## Crystals of space group P4/mmm: density of states near the Fermi level and volume per atom

These 14 crystals of space group P4/mmm are listed with their density of states near the Fermi level and volume per atom, which we calculated with r2SCAN in VASP 6.6.1.

\begin{tabular}{lrr}
\hline
crystal & DOS within 0.2 eV of the Fermi level (states/eV per atom) & volume per atom (Å³) \\
\hline
Ti3Ga & 1.15 & 16.50 \\
ZnAuH2 & 0.13 & 12.64 \\
CdPbSe2 & 0.13 & 26.32 \\
Al4CoCu & 0.47 & 15.25 \\
Ti3Pd5 & 0.62 & 15.40 \\
KScNb2O6 & 0.48 & 12.58 \\
Cd2Cu2N & 0.36 & 15.70 \\
NiCu5 & 0.43 & 11.28 \\
ZnCdPt2 & 0.22 & 15.63 \\
TaNbRu2 & 0.81 & 15.98 \\
TaPtSi2 & 0.50 & 14.53 \\
CaCrO2 & 0.40 & 12.10 \\
TiNbSi2 & 0.59 & 16.79 \\
ZrRuSi2 & 0.51 & 15.06 \\
\hline
\end{tabular}

- Knowing the volume per atom here tells you little about the density of states near the Fermi level.
- The largest volume per atom belongs to CdPbSe2, at 26.32 Å³, and the smallest volume per atom to NiCu5, at 11.28 Å³.
- The 3 crystals that contain cadmium have a mean volume per atom of 19.22 Å³. For the others it is 14.37 Å³.
- Same volume per atom roughly, 16.50 Å³ for Ti3Ga and 16.79 Å³ for TiNbSi2, but a clear gap in density of states near the Fermi level, 1.15 states/eV per atom against 0.59 states/eV per atom.